For 7 crystals that contain carbon, the formation energies given here were calculated with PBE, using SIESTA 5.4.2. Unlike the other columns, the mean atomic mass is obtained from the formula alone and not from the calculations.

| crystal | structure | formation energy (eV/atom) | mean atomic mass (u) |
|---|---|---|---|
| TaAlSiC | R3m | −0.206 | 62.0 |
| Ti2Mo2CN | Imm2 | −0.700 | 52.3 |
| Mn3Co3C8 | R-3m | 1.037 | 31.3 |
| Si5Sn2C | P-42m | 0.396 | 48.7 |
| NaLiMgC2O6 | R3 | −1.933 | 15.8 |
| Cu3TeC | Pmmm | 0.570 | 66.0 |
| Si5Ge2C5 | Cm | 0.597 | 28.8 |

Of all entries, the formation energy is highest for Mn3Co3C8 and lowest for NaLiMgC2O6, the values being 1.037 eV/atom and −1.933 eV/atom respectively. The formation energy does not appear to follow the mean atomic mass in any systematic way for the crystals listed here.